The mean nearest-neighbour distance and density were calculated for 12 crystals of space group P6_3/mmc. The method is MACE-MPA-0. The program is MACE 0.3.16. The mean atomic mass comes from the formula, not from the calculations.

| crystal | mean nearest-neighbour distance (Å) | mean atomic mass (u) | density (g/cm³) |
|---|---|---|---|
| Cu | 2.572 | 63.5 | 8.8 |
| Si | 2.368 | 28.1 | 2.3 |
| MgAu3 | 2.900 | 153.8 | 14.3 |
| BaTl2 | 3.294 | 182.0 | 8.5 |
| YbC6 | 1.616 | 35.0 | 5.8 |
| LaTiGe3 | 2.727 | 80.9 | 6.5 |
| CuSiB | 2.172 | 34.1 | 4.8 |
| LaZnRu2 | 2.760 | 101.6 | 9.1 |
| Ti2Ga | 2.659 | 55.2 | 5.6 |
| RbAuTe2 | 3.087 | 134.4 | 6.7 |
| Cr2GaC | 2.140 | 46.4 | 6.9 |
| ScFe2 | 2.609 | 52.2 | 6.0 |

The density is highest for MgAu3 (14.3 g/cm³) and lowest for Si (2.3 g/cm³). Crystals with a higher mean atomic mass mostly have a higher density. One exception is RbAuTe2. It has a higher mean atomic mass than Cu (134.4 u against 63.5 u), but a lower density (6.7 g/cm³ against 8.8 g/cm³). Why is RbAuTe2 less dense than Cu although its atoms are heavier? Its atoms take more room: 33.5 Å³ against 12.0 Å³. Density is mean atomic mass over volume per atom, so this decides it.